# The volume per atom, net spin moment per atom and formation energy of some crystals of space group Fm-3m

Below are 12 crystals of space group Fm-3m. Their volume per atom, net spin moment per atom and formation energy come from calculations with PBE+U in VASP 6.6.1. The column with the mean atomic mass needs no calculation. The formula is enough to find it.

```
crystal,mean atomic mass (u),volume per atom (Å³),net moment per atom (μB),formation energy (eV/atom)
Ba2YVO6,51.1,14.43,0.000,-3.210
Ba2TaFeO6,60.7,13.66,0.000,-3.046
CsK2CrF6,37.7,20.88,0.300,-3.016
K2LiFeF6,25.5,13.50,0.000,-3.000
K3FeF6,28.7,17.82,0.500,-2.934
Sr2VWO6,50.6,13.16,0.000,-2.812
Rb3GdCl6,62.6,38.75,0.700,-2.469
Tl3NiF6,78.6,17.30,0.110,-2.094
Mn6PtGe2O9,45.2,14.25,0.000,-1.746
Gd3Ni8Sb4,95.2,17.01,1.476,-0.469
Gd6Mg7Cu16,73.5,18.07,1.574,-0.146
Gd6Tl23B,188.5,30.53,1.525,-0.002
```

There is a trend in the table. Crystals with a larger volume per atom tend to have a larger net spin moment per atom. An exception is CsK2CrF6. Its volume per atom is larger than that of Gd3Ni8Sb4, at 20.88 Å³ against 17.01 Å³. Its net spin moment per atom is smaller, though, at 0.300 μB against 1.476 μB. Rb3GdCl6 and Gd6Mg7Cu16 do not follow the trend either. The net spin moment per atom of Rb3GdCl6 (0.700 μB) is smaller than the net spin moment per atom of Gd6Mg7Cu16 (1.574 μB). This is even though the volume per atom of Rb3GdCl6 (38.75 Å³) is larger than that of Gd6Mg7Cu16 (18.07 Å³). K3FeF6 and Gd6Mg7Cu16 have almost the same volume per atom, 17.82 Å³ and 18.07 Å³. But their net spin moment per atom is clearly different: 0.500 μB for K3FeF6 and 1.574 μB for Gd6Mg7Cu16. Of the crystals in the table, 4 contain gadolinium. On average, their net spin moment per atom is 1.319 μB. For the remaining ones it is 0.114 μB. Not all of these crystals may be possible to make. Calculations like these cannot tell. Some exist only on paper.